The formation energy, volume per atom and density shown for these 10 crystals that contain copper come from MACE-MPA-0 calculations run in MACE.

\begin{tabular}{lrrr}
\hline
crystal & formation energy (eV/atom) & volume per atom (Å³) & density (g/cm³) \\
\hline
Ti2AlCu (Pmmm) & -0.2164 & 15.25 & 5.07 \\
CuAgPt2 (P4/mmm) & -0.0002 & 15.25 & 15.29 \\
Rb2Ti2Cu2PN3 (Fmm2) & -0.5465 & 18.93 & 4.09 \\
BaCuO2 (Cmcm) & -1.7699 & 16.97 & 5.70 \\
ScCuS2 (P3m1) & -1.2880 & 18.38 & 3.90 \\
CuAg3O2 (R-3m) & -0.2697 & 17.24 & 6.73 \\
YFeCu (Imma) & -0.0491 & 16.63 & 6.93 \\
ZrHfCu (I4mm) & -0.1523 & 19.23 & 9.59 \\
CeCu2SiGe (I4mm) & -0.5373 & 17.06 & 7.16 \\
YCu2 (Imma) & -0.2707 & 18.21 & 6.57 \\
\hline
\end{tabular}

A higher density mostly goes with a higher formation energy. CeCu2SiGe runs against this: its density is higher than that of Ti2AlCu (7.16 g/cm³ against 5.07 g/cm³), yet its formation energy is lower (-0.5373 eV/atom against -0.2164 eV/atom). The tendency also fails for BaCuO2 compared with Rb2Ti2Cu2PN3. Although BaCuO2 has a higher density, 5.70 g/cm³ against 4.09 g/cm³, its formation energy is lower: -1.7699 eV/atom against -0.5465 eV/atom. The highest formation energy is found for CuAgPt2 and the lowest for BaCuO2, with -0.0002 eV/atom and -1.7699 eV/atom.